Using VASP at the PBEsol level, the Young's modulus, minimum optical phonon frequency and electronic permittivity were computed for 11 crystals that contain tantalum, and the table below reports them.

| crystal | structure | Young's modulus (GPa) | min. optical phonon at Γ (cm⁻¹) | electronic relative permittivity |
|---|---|---|---|---|
| LiTaO3 | R-3 | 100 | 115.4 | 4.2 |
| ScTaO4 | P2/c | 197 | 113.9 | 5.1 |
| TaNbV2O10 | Pm | 129 | 35.2 | 5.8 |
| ScTaO4 | I-4m2 | 150 | 108.9 | 4.8 |
| Sr2TaGaO6 | Fm-3m | 247 | −110.8 | 4.5 |
| Cs2TaNbO6 | Fm-3m | 301 | −286.3 | 7.0 |
| ScTaSi2O8 | I-4m2 | 287 | 134.3 | 4.4 |
| LiLa2TaO6 | P2_1/c | 142 | 63.7 | 4.8 |
| TaIrSi | half-Heusler | 239 | 202.2 | 17.7 |
| Ta2O5 | I4/mmm | 147 | −177.0 | 4.2 |
| LiTaO3 | R3c | 223 | 141.0 | 5.2 |

The highest minimum optical phonon frequency in this set belongs to TaIrSi (202.2 cm⁻¹), and the lowest minimum optical phonon frequency belongs to Cs2TaNbO6 (−286.3 cm⁻¹). No clear connection between the minimum optical phonon frequency and the electronic permittivity can be seen in these results.

In the phonon table, a negative frequency stands for an imaginary one, which means that the structure is not stable in this form.